**Worked example: band gap and surface energy of films that contain cadmium**

For 8 films that contain cadmium, the band gap and surface energy are given in the following table. The values were obtained from calculations with PBEsol in GPAW 26.7.0.

```
crystal         crystal structure    film  band gap (eV)  surface energy (J/m²)
LiCd(111)                   Fd-3m   3.8 Å           0.00                   1.05
Mg3Cd(10-11)             P6_3/mmc   7.4 Å           0.00                   0.83
CdAgSb(110)          half-Heusler   9.3 Å           0.00                   0.60
CaCd3(111)             Cu3Au type  13.2 Å           0.00                   0.56
MnCd2S3(010)                 Imm2  12.1 Å           0.57                   0.43
CdSiTeC(11-20)               P3m1   3.9 Å           1.43                   0.39
Cd4Se3S(010)                   Cm   4.3 Å           2.20                   0.29
ZnCd3Se3S(010)                 Cm   4.2 Å           2.32                   0.27
```

It can be seen that band gap and surface energy mostly run in opposite directions: the crystals with a larger band gap usually have a lower surface energy. For LiCd(111), the surface energy is highest in the table, at 1.05 J/m². For ZnCd3Se3S(010), it is lowest, at 0.27 J/m². When the mean surface energy is taken separately, 0.33 J/m² is obtained for the 3 crystals that contain sulfur and 0.69 J/m² for the others.